The table below lists the density, formation energy and band gap of 9 crystals that contain tellurium, as calculated with rSCAN in VASP. Such calculations leave open whether all of these crystals are accessible in practice. Some of them exist only as theoretical structures.

<table>
<tr><th>crystal</th><th>structure</th><th>density (g/cm³)</th><th>formation energy (eV/atom)</th><th>band gap (eV)</th></tr>
<tr><td>CsNaTe</td><td>P4/nmm</td><td>3.85</td><td>-1.2008</td><td>2.50</td></tr>
<tr><td>Mg4Te2SeS</td><td>Pm</td><td>3.36</td><td>-1.2764</td><td>2.39</td></tr>
<tr><td>Zn5TeSeS3</td><td>Imm2</td><td>4.79</td><td>-0.8352</td><td>1.60</td></tr>
<tr><td>Sn2TeS</td><td>P4/mmm</td><td>5.74</td><td>-0.2399</td><td>0.00</td></tr>
<tr><td>Cd2TeSe</td><td>Amm2</td><td>6.47</td><td>-0.4883</td><td>0.00</td></tr>
<tr><td>GeSb2Te4</td><td>I-4m2</td><td>6.14</td><td>0.0158</td><td>0.00</td></tr>
<tr><td>Hg5TeSeS3</td><td>Imm2</td><td>7.58</td><td>-0.1984</td><td>0.00</td></tr>
<tr><td>TiPdTe4</td><td>P-3m1</td><td>6.66</td><td>-0.5480</td><td>0.00</td></tr>
<tr><td>AgSbTe2</td><td>R-3m</td><td>7.09</td><td>-0.0906</td><td>0.00</td></tr>
</table>

With 0.0158 eV/atom, GeSb2Te4 shows the highest formation energy of the set, while Mg4Te2SeS, with -1.2764 eV/atom, shows the lowest. In general, a higher formation energy goes together with a smaller band gap in this set, although the relation is not strict. CsNaTe and Mg4Te2SeS illustrate that the relation is not strict: CsNaTe has the higher formation energy of the two (-1.2008 eV/atom against -1.2764 eV/atom), yet the larger band gap (2.50 eV against 2.39 eV).